**Crystals of space group P-3m1 that contain oxygen and their calculated minimum direct gap and lattice parameter a**

This entry collects the minimum direct gap and lattice parameter a of 6 crystals of space group P-3m1 that contain oxygen. The values are results of rVV10 calculations performed with VASP 6.6.1. The column of mean atomic mass is derived from the chemical formulae rather than from the calculations.

```
crystal,mean atomic mass (u),minimum direct gap (eV),a (Å)
GeSnO4,42.56,1.45,3.114
MgH2O2,11.66,4.20,3.170
Sc2Ge2O5,35.02,1.16,3.289
In2Ge2O5,50.54,0.37,3.395
Lu2Ge2O5,63.91,0.96,3.423
Y2Ge2O5,44.79,0.95,3.501
```

- The largest lattice parameter a in the table belongs to Y2Ge2O5 (3.501 Å). The smallest is that of GeSnO4 (3.114 Å).
- Taken as a whole, the table shows a smaller minimum direct gap for crystals whose lattice parameter a is larger.
- The tendency does not hold for MgH2O2 and GeSnO4. With a lattice parameter a of 3.170 Å, MgH2O2 lies above GeSnO4 at 3.114 Å, yet the minimum direct gap of MgH2O2 is larger, with 4.20 eV against 1.45 eV.